Listed below are 14 aluminium-doped crystals that contain oxygen with their substitution energy and maximum gap near the Fermi level, all calculated with PBE in Quantum ESPRESSO.

| crystal | crystal structure | defect | substitution energy (eV) | max. gap near the Fermi level (eV) |
|---|---|---|---|---|
| SiO2 | R32 | Al-doped, cell of 27 atoms | 2.419 | 5.4 |
| HfGeO4 | Cmmm | Al-doped, cell of 24 atoms | -1.832 | 2.0 |
| Zn2CdO3 | P3m1 | Al-doped, cell of 24 atoms | -4.604 | 0.3 |
| MgHfSi2O7 | C2 | Al-doped, cell of 33 atoms | 2.233 | 4.5 |
| GeO2 | P4_12_12 | Al-doped, cell of 24 atoms | -1.000 | 3.1 |
| MgZn2O3 | Imm2 | Al-doped, cell of 30 atoms | -2.641 | 1.5 |
| MgZnO2 | P3m1 | Al-doped, cell of 32 atoms | -2.393 | 1.5 |
| SiGeN2O | Cm | Al-doped, cell of 30 atoms | 1.581 | 3.2 |
| GaIn3O6 | R3 | Al-doped, cell of 40 atoms | -2.681 | 1.3 |
| ZrTi2Pb3O9 | Cmm2 | Al-doped, cell of 30 atoms | 2.883 | 2.3 |
| MgZn3O4 | Amm2 | Al-doped, cell of 32 atoms | -2.691 | 1.5 |
| Li6ZnO4 | P4_2/nmc | Al-doped, cell of 44 atoms | -1.287 | 3.5 |
| TiGeO4 | Pnc2 | Al-doped, cell of 24 atoms | 2.668 | 2.4 |
| MgTiB2O6 | R-3 | Al-doped, cell of 40 atoms | 2.618 | 2.8 |

As a rule, though not always, the entries with a higher substitution energy also show a larger maximum gap near the Fermi level. For Al-doped ZrTi2Pb3O9 (substitution energy 2.883 eV, maximum gap near the Fermi level 2.3 eV) and Al-doped Li6ZnO4 (substitution energy -1.287 eV, maximum gap near the Fermi level 3.5 eV), the tendency fails: the higher substitution energy belongs to Al-doped ZrTi2Pb3O9, yet its maximum gap near the Fermi level is smaller. Values of substitution energy range from -4.604 eV for Al-doped Zn2CdO3 up to 2.883 eV for Al-doped ZrTi2Pb3O9. All defects are neutral. Their energies refer to atoms exchanged with the pure elements.